### Computed band gaps in crystals of three elements

For this exercise I calculated the band gaps of 12 crystals of three elements with GLLB-SC, running GPAW 26.7.0, and collected the results in the table below. The crystal structures come from an earlier relaxation with PBEsol. Unlike the other columns, the mean atomic mass needs no calculation beyond the formula.

| crystal | mean atomic mass (u) | band gap (eV) |
|---|---|---|
| AlHO2 (Pmn2_1) | 15 | 9.6 |
| Al5GaN6 (P31m) | 24 | 5.8 |
| Li2SnO3 (Cmc2_1) | 30 | 4.5 |
| MgZn3S4 (P3m1) | 44 | 4.0 |
| LiMgSb (half-Heusler) | 51 | 2.2 |
| Hf2TiO6 (I4/mmm) | 56 | 3.2 |
| KSbS2 (C2/c) | 56 | 2.5 |
| CdSiAs2 (I-42d) | 73 | 1.3 |
| LiGaTe2 (I-42d) | 83 | 2.8 |
| LiSbTe2 (R-3m) | 96 | 1.3 |
| Cd2TeSe (P-4m2) | 108 | 1.2 |
| K2PtI6 (P4/mnc) | 115 | 1.3 |

No crystal in the table has a band gap above that of AlHO2 (9.6 eV) or below that of Cd2TeSe (1.2 eV). As a rule, where the mean atomic mass is higher, the band gap is smaller. Compare LiGaTe2 with LiMgSb: with mean atomic mass values of 83 u and 51 u, the mean atomic mass of LiGaTe2 is higher. Its band gap, however, is larger, at 2.8 eV against 2.2 eV. A mean band gap of 5.8 eV holds for the 3 crystals that contain oxygen, and one of 2.5 eV for all others.